### Computed substitution energy and change in volume per atom for a set of point defects in crystals that contain copper

For 21 point defects in crystals that contain copper, the table reports the substitution energy and change in volume per atom. All entries come from PET-OMat-S calculations that we run in UPET.

```
crystal       crystal structure                                                                defect  substitution energy (eV)  change in volume (%)
La2CuO4                    Cmce                                            Ag-doped, cell of 28 atoms                       1.6                 5.607
Cu                          fcc                                            Cd-doped, cell of 27 atoms                       0.5                 2.879
GaCuSeS                      Cc  Br-doped, +0.75% biaxial strain in the (001) plane, cell of 32 atoms                       0.9                 2.026
Rb5CuSe3                  P-62m                                            Te-doped, cell of 27 atoms                       0.2                 1.964
Ba2NaCu2AgO4                P-1                                            Zn-doped, cell of 30 atoms                       0.0                 1.885
Cu2O                      Pn-3m                                            Pt-doped, cell of 24 atoms                       0.7                 1.240
KCuH3                    I4/mcm                                            Ba-doped, cell of 40 atoms                      -1.4                 0.702
V3Cu2                    I4/mmm                                            Zn-doped, cell of 25 atoms                      -0.1                 0.653
Al3Cu                     P-3m1                                            Ga-doped, cell of 36 atoms                       0.1                 0.187
TiAlCu2                 Heusler                                            Ga-doped, cell of 32 atoms                       0.3                 0.000
CoCu                  NiAs type                                            Fe-doped, cell of 36 atoms                      -0.1                -0.025
GaInCu2Se4                  I-4                                            Si-doped, cell of 32 atoms                       1.4                -0.129
ZrTiCu2                      Cm                                            Co-doped, cell of 24 atoms                      -0.4                -0.227
Cu2Sb                    P4/nmm                                            Fe-doped, cell of 24 atoms                       0.3                -0.286
CuPSe                      Pnma                                            Ni-doped, cell of 24 atoms                       0.1                -1.055
MgCuP                      Pnma                                            Ni-doped, cell of 24 atoms                      -0.4                -1.154
BaZnCuAs2                 I-4m2                                            Sr-doped, cell of 25 atoms                       0.2                -1.299
Cu2ZnSnS4                   I-4                                            Fe-doped, cell of 32 atoms                       0.6                -2.189
InCuO2                     R-3m                                            Ti-doped, cell of 28 atoms                      -3.0                -2.234
BaCuRuAs2                 I-4m2                                            Ca-doped, cell of 25 atoms                       0.6                -2.265
YCuO2                      R-3m                                            Ti-doped, cell of 28 atoms                       2.0                -4.223
```

Of all entries, Ti-doped YCuO2 shows the highest substitution energy, at 2.0 eV, while Ti-doped InCuO2 shows the lowest substitution energy, at -3.0 eV. No systematic connection between substitution energy and change in volume per atom appears in these data. The defects here are neutral. Their energies assume that atoms are exchanged with the pure elements.